# Crystals of space group C222_1: formation energy and mean nearest-neighbour distance

For 8 crystals of space group C222_1, the table gives the formation energy and mean nearest-neighbour distance as calculated with PBEsol in VASP. Mean atomic masses are obtained from the formulas, independently of any calculation.

```
crystal    formation energy (eV/atom)  mean atomic mass (u)  mean nearest-neighbour distance (Å)
LuSc2TaO7                       -3.42                 50.71                               2.0221
CsCuI3                          -0.87                115.43                               2.8473
YGaSb2                          -0.65                100.54                               2.8566
Ga2InN3                         -0.39                 49.38                               1.9851
Ga2InP3                         -0.32                 57.86                               2.3879
Ga2InAs3                        -0.26                 79.84                               2.4839
In3As2P                         -0.19                 87.55                               2.5818
CsLaSi4                         -0.17                 64.03                               2.6731
```

The formation energy ranges from -3.42 eV/atom for LuSc2TaO7 to -0.17 eV/atom for CsLaSi4. In this table, the formation energy and the mean nearest-neighbour distance show no clear relation. The values Ga2InN3 -0.39 eV/atom, Ga2InP3 -0.32 eV/atom, Ga2InAs3 -0.26 eV/atom show the formation energy rising at every step down the group.